Density and Young's modulus results for crystals that contain gallium

All values in this table were calculated with SevenNet-l3i5, using SevenNet 0.13.0. It covers the density and Young's modulus of 14 crystals that contain gallium.

| crystal | structure | density (g/cm³) | Young's modulus (GPa) |
|---|---|---|---|
| GaTlSb2 | P-4m2 | 6.2 | 28.8 |
| Ga3SbAsP | P3m1 | 4.9 | 73.8 |
| Ga3In2P5 | R3m | 4.3 | 87.3 |
| ScAlGa2O6 | R3 | 5.0 | 221.3 |
| NbGa2W5 | P-4m2 | 14.9 | 191.0 |
| AlGaAg2O4 | P-3m1 | 6.5 | 130.6 |
| Al3Ga2Sb2P3 | R3m | 3.8 | 81.0 |
| GaBiO4 | P3_121 | 5.5 | 12.2 |
| AlGa2In2As2P3 | Cm | 4.4 | 87.0 |
| Ga2Au | antifluorite | 9.3 | 11.9 |
| GaRu | CsCl type | 10.1 | 97.3 |
| Al2GaCd3Bi3Te3 | Cm | 5.8 | 30.0 |
| Ga3In2N5 | R3m | 6.3 | 174.0 |
| YAl2GaN4 | P-42m | 4.3 | 141.9 |

Of all entries, NbGa2W5 had the highest density (14.9 g/cm³) and Al3Ga2Sb2P3 the lowest (3.8 g/cm³). Sorting the entries by density did not bring any order into the Young's modulus.

Averaged over the 4 crystals that contain phosphorus, the density was 4.3 g/cm³. For the rest it was 7.4 g/cm³. GaTlSb2 (6.2 g/cm³) and Ga3In2N5 (6.3 g/cm³) were nearly equal in density. The Young's modulus, however, was 28.8 GPa for GaTlSb2 and 174.0 GPa for Ga3In2N5.